This entry covers 8 crystals of two elements. Their mean nearest-neighbour distance and formation energy were calculated with vdW-DF-C09, using SIESTA.

```json
[
  {"crystal": "InN", "structure": "zinc blende", "mean nearest-neighbour distance (Å)": 2.1799, "formation energy (eV/atom)": -0.1733},
  {"crystal": "LiLa", "structure": "CsCl type", "mean nearest-neighbour distance (Å)": 3.2996, "formation energy (eV/atom)": 0.1878},
  {"crystal": "LaPd5", "structure": "P6/mmm", "mean nearest-neighbour distance (Å)": 2.7315, "formation energy (eV/atom)": -0.5514},
  {"crystal": "LaZn", "structure": "CsCl type", "mean nearest-neighbour distance (Å)": 3.1853, "formation energy (eV/atom)": -0.2918},
  {"crystal": "Cd7Ag", "structure": "Fm-3m", "mean nearest-neighbour distance (Å)": 3.0430, "formation energy (eV/atom)": -0.0015},
  {"crystal": "NiS", "structure": "NiAs type", "mean nearest-neighbour distance (Å)": 2.3541, "formation energy (eV/atom)": -0.5203},
  {"crystal": "SiC", "structure": "R-3m", "mean nearest-neighbour distance (Å)": 1.8279, "formation energy (eV/atom)": 0.4530},
  {"crystal": "In2Pd3", "structure": "R-3m", "mean nearest-neighbour distance (Å)": 2.7022, "formation energy (eV/atom)": -0.3624}
]
```

No clear link between formation energy and mean nearest-neighbour distance appears here. Of all entries, SiC shows the highest formation energy (0.4530 eV/atom). The lowest formation energy belongs to LaPd5 (-0.5514 eV/atom).